**Exercise: comparing elastic constant C11 and elastic constant C12 across crystals that contain carbon**

In this exercise we look at 17 crystals that contain carbon. For each one, the elastic constant C11 and elastic constant C12 were calculated with GFN1-xTB, using tblite 0.8.0.

| crystal | C11 (GPa) | C12 (GPa) |
|---|---|---|
| Si3Ge4Sn2C (R3m) | 128.0 | 66 |
| Si5Ge3PbC3 (P3m1) | 166.7 | 69 |
| Si9Sn2C (P3) | 161.4 | 72 |
| SiGe3C2 (P3m1) | 159.8 | 74 |
| Si4GeSnC4 (P3m1) | 275.5 | 85 |
| SiGeC6 (P-4m2) | 576.1 | 90 |
| V2C (Fd-3m) | 175.9 | 101 |
| Si4PbC5 (I-4) | 318.1 | 105 |
| SiC (R-3m) | 381.9 | 106 |
| Ge5C3 (P3m1) | 202.2 | 113 |
| V4CN3 (Pm-3m) | 320.1 | 115 |
| Si4GeC5 (P3m1) | 387.8 | 117 |
| Si3GeC4 (P3m1) | 380.3 | 119 |
| SiC5 (P-3m1) | 732.5 | 129 |
| GeSnC14 (P-4m2) | 704.0 | 158 |
| TiC (rock salt) | 463.7 | 178 |
| GeSnC12 (R3m) | 715.9 | 182 |

Comparing the columns, crystals with a higher elastic constant C12 mostly have a higher elastic constant C11 as well. A departure from this is found for V4CN3 and SiGeC6. Although the elastic constant C12 of V4CN3 is higher (115 GPa versus 90 GPa), its elastic constant C11 is lower (320.1 GPa versus 576.1 GPa). The elastic constant C11 ranges from 128.0 GPa for Si3Ge4Sn2C up to 732.5 GPa for SiC5.